### Computed distance to the site's neighbours and change in volume per atom for a set of point defects in crystals that contain silicon

Below are 7 point defects in crystals that contain silicon with their distance to the site's neighbours and change in volume per atom. All values were calculated with r2SCAN using VASP 6.6.1.

```
crystal,crystal structure,defect,mean distance to neighbours (Å),change in volume (%)
Si3Sn,P-4m2,25% Bi,2.674,1.134
TiSi2,Fddd,25% Nb,2.696,0.940
Si2GeN4,Pm,"Ga-doped, cell of 28 atoms",1.859,0.903
CaSi2,R-3m,"Ga-doped, cell of 48 atoms",2.483,0.564
SiSn,P-3m1,6.25% P,2.632,0.293
TiNiSi4,P4/mmm,"Co-doped, cell of 24 atoms",2.313,-0.041
ZrTiSi4,F222,25% W,2.743,-1.080
```

Here change in volume per atom and distance to the site's neighbours vary without a clear connection. The largest distance to the site's neighbours in the table belongs to ZrTiSi4 with 25% W (2.743 Å), the smallest to Ga-doped Si2GeN4 (1.859 Å).